We calculate the distance to the site's neighbours and maximum atomic spin moment of 7 point defects in crystals that contain antimony with PBE, using VASP, and collect the results in the table below.

```
crystal    crystal structure                                               defect  mean distance to neighbours (Å)  max. spin moment of an atom (μB)
InNi2SbO6                 R3                                               25% Zn                           2.1528                               1.6
MgSbF5                P2_1/c                           Ag-doped, cell of 28 atoms                           2.2809                               0.5
Mn2BiSbO6                 R3                           Cd-doped, cell of 30 atoms                           2.2926                               3.9
SrFe4Sb12               Im-3                                               25% Ru                           2.6381                               0.7
MnNi2Sb              Heusler                                             12.5% Li                           2.6629                               3.6
In5Sb4As               I-4m2                                               20% Ti                           2.7344                               0.8
InSb                  Cmc2_1  12.5% Ti, +3.6% biaxial strain in the (11-20) plane                           2.7894                               0.8
```

The distance to the site's neighbours and the maximum atomic spin moment show no clear relation in this table. InSb with 12.5% Ti has the largest distance to the site's neighbours in the table, 2.7894 Å, and InNi2SbO6 with 25% Zn has the smallest, 2.1528 Å. With distances to the site's neighbours of 2.2809 Å and 2.2926 Å, Ag-doped MgSbF5 and Cd-doped Mn2BiSbO6 are close in distance to the site's neighbours, yet their maximum atomic spin moments (0.5 μB against 3.9 μB) are clearly apart.